## Calculated density and volume per atom of crystals of space group Pm

This table covers 7 crystals of space group Pm. The columns give density and volume per atom, calculated with vdW-DF-cx using SIESTA. The mean atomic mass is listed for reference. It was not computed. It is fixed by the formula.

| crystal | mean atomic mass (u) | density (g/cm³) | volume per atom (Å³) |
|---|---|---|---|
| PdPt3Si2Ge2 | 111.64 | 11.68 | 15.868 |
| CoPd2PtSi4 | 72.40 | 8.52 | 14.106 |
| TaNb3Si3Ge | 77.07 | 7.87 | 16.265 |
| Ni4SiGe3 | 60.09 | 7.59 | 13.150 |
| Ti3TaSi4 | 54.61 | 6.11 | 14.837 |
| LiNbAlBiO6 | 43.18 | 6.04 | 11.867 |
| Ge4TeSe3 | 81.88 | 5.48 | 24.789 |

Which crystal has the largest volume per atom? It is Ge4TeSe3, at 24.789 Å³. The smallest belongs to LiNbAlBiO6, at 11.867 Å³. The mean atomic mass and the volume per atom tend to rise together in this table. A crystal with a higher mean atomic mass will most often have a larger volume per atom. A few may break the pattern.

The trend does not hold for every pair. Compare PdPt3Si2Ge2 with TaNb3Si3Ge. The mean atomic mass of PdPt3Si2Ge2 is 111.64 u, that of TaNb3Si3Ge is 77.07 u. But the volume per atom of PdPt3Si2Ge2 is smaller, at 15.868 Å³ against 16.265 Å³. Now group the crystals. Take the 4 that contain germanium. Their volume per atom averages 17.518 Å³. For the rest, the average is 13.603 Å³.